Computed values of minimum direct gap and effective hole mass for crystals that contain nitrogen

The table lists the minimum direct gap and effective hole mass of 8 crystals that contain nitrogen, calculated with rev-vdW-DF2 in CP2K 2026.2. The crystal structures were relaxed beforehand with PBE, a different method from the one used for these values.

| crystal | minimum direct gap (eV) | hole mass (mₑ) |
|---|---|---|
| Y2AlBN4 (Cm) | 2.16 | 1.89 |
| ZrSi5N8 (Pm) | 2.65 | 1.16 |
| ZnSiN2 (Pna2_1) | 3.47 | 1.15 |
| ScAl2InN4 (R-3m) | 2.34 | 0.68 |
| AlGa2BN4 (Cm) | 2.64 | 0.63 |
| YAl5N6 (C2/m) | 1.87 | 0.50 |
| Sc3Al4InN8 (R-3m) | 1.41 | 0.49 |
| Sc4InN5 (Immm) | 0.80 | 0.46 |

ZnSiN2 has the largest minimum direct gap in the table, 3.47 eV. The smallest value, 0.80 eV, belongs to Sc4InN5. The minimum direct gap and the effective hole mass tend to increase together across the table. ZnSiN2 and Y2AlBN4 are one exception. ZnSiN2 has the larger minimum direct gap of the two, 3.47 eV compared with 2.16 eV, while its effective hole mass, 1.15 mₑ, is smaller than that of Y2AlBN4, 1.89 mₑ. The 3 crystals in the table that contain indium differ in mean minimum direct gap from the others: 1.52 eV compared with 2.56 eV.